Calculated values of minimum direct gaps: crystals of three elements

This entry collects minimum direct gaps for 10 crystals of three elements. The values come from PBEsol0 calculations carried out in PySCF 2.15.1. The geometries come from an earlier relaxation with PBE. The mean atomic mass given for each crystal follows from its formula alone.

```
crystal                    mean atomic mass (u)  minimum direct gap (eV)
LiPbI3 (cubic perovskite)                 119.0                     2.49
Al2SbP (P3m1)                              51.7                     1.32
Al2GaN3 (P3m1)                             27.6                     4.78
Li3SbTe4 (P-43m)                           81.6                     2.17
Al3BiAs2 (P3m1)                            73.3                     1.00
GeSnO3 (Amm2)                              47.9                     3.98
HfGeO3 (Amm2)                              59.8                     4.95
SnPbSe2 (R-3m)                            121.0                     0.80
Al3InAs4 (Amm2)                            61.9                     2.42
Li3SbO4 (P-43m)                            25.8                     6.03
```

Crystals with a larger minimum direct gap generally have a lower mean atomic mass, though not without exception. LiPbI3 does not follow this pattern: its minimum direct gap is larger than that of Al2SbP (2.49 eV against 1.32 eV), yet its mean atomic mass is higher (119.0 u against 51.7 u). The 3 crystals that contain oxygen have a mean minimum direct gap of 4.99 eV. For the remainder the mean is 2.14 eV. Of the crystals listed, Li3SbO4 has the largest minimum direct gap (6.03 eV) and SnPbSe2 the smallest (0.80 eV).